# Density of states near the Fermi level and maximum atomic spin moment across crystals that contain zirconium

Below are density of states near the Fermi level and maximum atomic spin moment of 8 crystals that contain zirconium. None of the values is measured. They were computed in VASP with SCAN. All crystal structures come from an earlier relaxation with PBEsol.

```
crystal,structure,DOS within 0.2 eV of the Fermi level (states/eV per atom),max. spin moment of an atom (μB)
Ca2ZrRuO6,Fm-3m,0.58,0.00
ZrRuPb2O6,Fm-3m,0.60,0.00
Ba2ZrRuO6,Fm-3m,0.72,0.00
ZrTi2CrN4,P2/m,0.45,0.54
Zr2VRu3Si3,Amm2,0.46,1.49
ZrHfCrN3,P3m1,0.27,2.30
SrZrFe4Ge4,C2/m,0.50,2.44
Zr3CrN4,Pm-3m,0.31,3.28
```

The trend is negative. A larger maximum atomic spin moment usually comes with a lower density of states near the Fermi level. SrZrFe4Ge4 and ZrTi2CrN4 form an exception. SrZrFe4Ge4 has a larger maximum atomic spin moment (2.44 μB against 0.54 μB). Its density of states near the Fermi level is higher all the same (0.50 states/eV per atom against 0.45 states/eV per atom). Split the table by whether the crystals contain oxygen. The 3 that do average 0.00 μB in maximum atomic spin moment. The rest average 2.01 μB.